## Point defects in crystals that contain cobalt: change in volume per atom and distance to the site's neighbours

Below are the calculated change in volume per atom and distance to the site's neighbours of 15 point defects in crystals that contain cobalt. The calculations used MACE-MPA-0 as implemented in MACE.

```
crystal    crystal structure                      defect  change in volume (%)  mean distance to neighbours (Å)
Co3Ni3Pt2               Pmmm                    16.7% Pd                 2.496                            2.654
AlCo2Si2               P-3m1  Mn-doped, cell of 30 atoms                 0.540                            2.503
Co3PtSi4                  R3  Zn-doped, cell of 32 atoms                 1.675                            2.649
NbCo4W                 F-43m   V-doped, cell of 24 atoms                 0.040                            2.794
AlCoAg                  P3m1  Pb-doped, cell of 27 atoms                 4.256                            2.980
CoNiPt2                 Pmmm                      25% Al                 0.936                            2.693
Co3S4                  Fd-3m                    16.7% Ni                 1.124                            2.170
Al2CoCu               P4/mmm                    12.5% Mn                 0.342                            2.697
Fe3CoB4                 Amm2  Mn-doped, cell of 24 atoms                −0.341                            2.143
Co                       fcc  Pb-doped, cell of 27 atoms                 4.910                            2.633
Nb2CrCo3            P6_3/mmc                      25% Zn                 0.984                            2.437
FeCoPd2                 Pmmm  Mn-doped, cell of 32 atoms                 0.414                            2.723
Ti4Co7Ge6              Im-3m                    14.3% Au                 4.071                            2.543
GaFeCo2              Heusler  Al-doped, cell of 32 atoms                −0.089                            2.478
CoNiSiGe                Pmm2                    12.5% Cu                 0.604                            2.474
```

The largest change in volume per atom in the table belongs to Pb-doped Co (4.910 %), the smallest to Mn-doped Fe3CoB4 (−0.341 %). Within this set, there is no evident tendency linking change in volume per atom with distance to the site's neighbours. Of the crystals in the table, 3 contain iron. Their mean change in volume per atom is −0.005 %, against 1.832 % for the others.